Calculated density, volume per atom and band gap for 7 crystals of space group P4/mmm that contain chlorine. Method LDA, program Quantum ESPRESSO. Note on mean atomic mass: derived from the formula only.

| crystal | density (g/cm³) | volume per atom (Å³) | mean atomic mass (u) | band gap (eV) |
|---|---|---|---|---|
| CaMgCl4 | 2.651 | 21.5 | 34 | 3.044 |
| NaAgCl2 | 4.267 | 19.6 | 50 | 1.008 |
| Cs2LiSbCl6 | 3.664 | 27.5 | 61 | 0.289 |
| WClO2 | 6.155 | 16.9 | 63 | 0.000 |
| KLiPb2Cl6 | 3.368 | 33.2 | 67 | 1.389 |
| RbLiPb2Cl6 | 3.594 | 33.2 | 72 | 1.459 |
| CsLiPb2Cl6 | 3.825 | 33.3 | 77 | 1.562 |

- Where the mean atomic mass is higher, the volume per atom is mostly larger too.
- WClO2 and CaMgCl4 go against the trend. Mean atomic mass: 63 u and 34 u. Volume per atom: 16.9 Å³ and 21.5 Å³, so the volume per atom of WClO2 is smaller.
- Of all entries, CsLiPb2Cl6 has the largest volume per atom and WClO2 the smallest (33.3 Å³ and 16.9 Å³).
- Averaged over the 4 crystals that contain lithium, the volume per atom is 31.8 Å³. Over the rest it is 19.3 Å³.